Below are 6 point defects in crystals that contain germanium. Their maximum atomic spin moment and maximum gap near the Fermi level come from mBJ calculations carried out in VASP 6.6.1. Each crystal structure had been relaxed with PBEsol beforehand.

\begin{tabular}{lrrrr}
\hline
crystal & crystal structure & defect & max. spin moment of an atom (μB) & max. gap near the Fermi level (eV) \\
\hline
ZnGeN2 & R3m & N interstitial, cell of 29 atoms & 0.227 & 0.633 \\
GeO2 & P4\_12\_12 & Al-doped, cell of 24 atoms & 0.264 & 5.277 \\
SiGeN2O & Cm & Sb-doped, cell of 30 atoms & 0.239 & 1.685 \\
Ge3N4 & I-43d & F interstitial, cell of 29 atoms & 0.142 & 2.499 \\
GePbB2O6 & R-3 & Zn-doped, cell of 40 atoms & 0.197 & 4.466 \\
ZrGePb2O6 & I4mm & 16.7\% N & 0.705 & 1.875 \\
\hline
\end{tabular}

In this table, the maximum gap near the Fermi level and the maximum atomic spin moment show no clear relation. Al-doped GeO2 has the largest maximum gap near the Fermi level in the table, 5.277 eV, and the N interstitial in ZnGeN2 the smallest, 0.633 eV. Of the crystals listed, 3 contain nitrogen. Their mean maximum gap near the Fermi level is 1.606 eV, compared with 3.873 eV for the others.